This table collects calculated mean nearest-neighbour distance and effective hole mass for 7 crystals of space group P2/m that contain oxygen. The calculations used r2SCAN and were carried out in VASP.

```
crystal    mean nearest-neighbour distance (Å)  hole mass (mₑ)
HfCd4SiO8                                 2.04            2.59
HfSi3O8                                   1.81            1.60
ZrHf3O8                                   2.08            1.93
Ge3SnO8                                   1.91            1.35
SiSn3O8                                   1.94            1.62
HfGe3O8                                   1.91            1.52
PtSnO4                                    2.02            1.63
```

There is a positive tendency: where the effective hole mass is larger, the mean nearest-neighbour distance is usually larger. The tendency does not hold for HfSi3O8 and Ge3SnO8. Although HfSi3O8 has a larger effective hole mass (1.60 mₑ against 1.35 mₑ), its mean nearest-neighbour distance is smaller (1.81 Å against 1.91 Å).

At 2.59 mₑ, the effective hole mass of HfCd4SiO8 is the largest in the set. The effective hole mass of Ge3SnO8, 1.35 mₑ, is the smallest. Averaged over the 3 crystals that contain tin, the effective hole mass is 1.53 mₑ. For the rest of the table the mean is 1.91 mₑ.